### Crystals that contain tellurium: calculated mean nearest-neighbour distance and formation energy

For 11 crystals that contain tellurium, the mean nearest-neighbour distance and formation energy listed in the table are results of calculations carried out with VASP at the PBEsol level. Mean atomic masses are included for reference and follow from the formulas rather than from any calculation.

| crystal | mean nearest-neighbour distance (Å) | mean atomic mass (u) | formation energy (eV/atom) |
|---|---|---|---|
| Zn5TeSeS3 (R3m) | 2.368 | 63 | -0.65 |
| Mg3ZnTe2Se2 (C2) | 2.552 | 69 | -0.88 |
| Zn3SnTeSe2S (Pmm2) | 2.641 | 79 | -0.34 |
| Be2HgTe2Se (Imm2) | 2.425 | 92 | -0.30 |
| ZnIn2TeSe3 (Cm) | 2.532 | 94 | -0.49 |
| Ba2GeTeSe2S (Pm) | 2.603 | 95 | -1.31 |
| Ca4Zr3HfTe12 (P-1) | 2.906 | 107 | -1.09 |
| GaInTe3 (R32) | 2.831 | 113 | -0.15 |
| Zr2GaBiTe2 (P-4m2) | 2.948 | 119 | -0.72 |
| SnPb2TeS2 (C2/m) | 2.932 | 121 | -0.43 |
| CdHg2TeSe2 (Imm2) | 2.814 | 133 | -0.18 |

In most of these crystals a larger mean nearest-neighbour distance is matched by a higher mean atomic mass, although this holds as a tendency rather than a rule. One pair that goes against it is Mg3ZnTe2Se2 and Be2HgTe2Se. Although Mg3ZnTe2Se2 has the larger mean nearest-neighbour distance, 2.552 Å compared with 2.425 Å, its mean atomic mass of 69 u is lower than the 92 u of Be2HgTe2Se. Likewise, Zn3SnTeSe2S has a larger mean nearest-neighbour distance than ZnIn2TeSe3, with 2.641 Å against 2.532 Å, but its mean atomic mass of 79 u is nonetheless lower than that of ZnIn2TeSe3, which is 94 u. At one end of the range of mean nearest-neighbour distances stands Zr2GaBiTe2 with 2.948 Å, at the other Zn5TeSeS3 with 2.368 Å.